Distance to the site's neighbours, maximum gap near the Fermi level and change in volume per atom of point defects in crystals that contain niobium

For 14 point defects in crystals that contain niobium, the distance to the site's neighbours, maximum gap near the Fermi level and change in volume per atom were calculated with PBE. The calculations were run in the unnamed plane-wave code, and the results are collected in the table below.

| crystal | crystal structure | defect | mean distance to neighbours (Å) | max. gap near the Fermi level (eV) | change in volume (%) |
|---|---|---|---|---|---|
| NbAlO4 | C2/m | As-doped, cell of 48 atoms | 2.52 | 1.480 | 1.9 |
| TaNb2N3 | Cm | 16.7% W | 2.21 | 0.514 | -0.4 |
| TaNb2BiO10 | Amm2 | Hf-doped, cell of 28 atoms | 2.01 | 1.135 | 4.0 |
| NaLiNbSbO6 | R3 | Ti-doped, cell of 40 atoms | 1.99 | 2.595 | 0.2 |
| TaNbO5 | Immm | Hf-doped, cell of 28 atoms | 2.05 | 2.001 | 1.6 |
| Na2TaNbO6 | R3 | N-doped, cell of 30 atoms | 2.03 | 1.613 | 0.8 |
| NbBiO4 | Pnna | N-doped, cell of 48 atoms | 2.05 | 1.859 | 0.7 |
| TaNbAl2O8 | Pnc2 | Hf-doped, cell of 48 atoms | 2.10 | 3.012 | 1.0 |
| LaNbO4 | I4_1/a | Ti-doped, cell of 24 atoms | 1.85 | 3.973 | -0.6 |
| K2TaNbO6 | P4/mmm | W-doped, cell of 40 atoms | 1.96 | 1.411 | -0.6 |
| NbAu3Se3S | R3m | Mo-doped, cell of 32 atoms | 2.44 | 0.400 | 0.1 |
| NaNbO3 | R3c | F-doped, cell of 30 atoms | 2.26 | 1.942 | -0.3 |
| KNbO3 | P4mm | N-doped, cell of 40 atoms | 1.89 | 1.238 | 0.1 |
| NaLiTaNbO6 | R3 | Pb-doped, cell of 40 atoms | 2.59 | 2.382 | 5.2 |

There is no discernible relation between the maximum gap near the Fermi level and the distance to the site's neighbours in these data.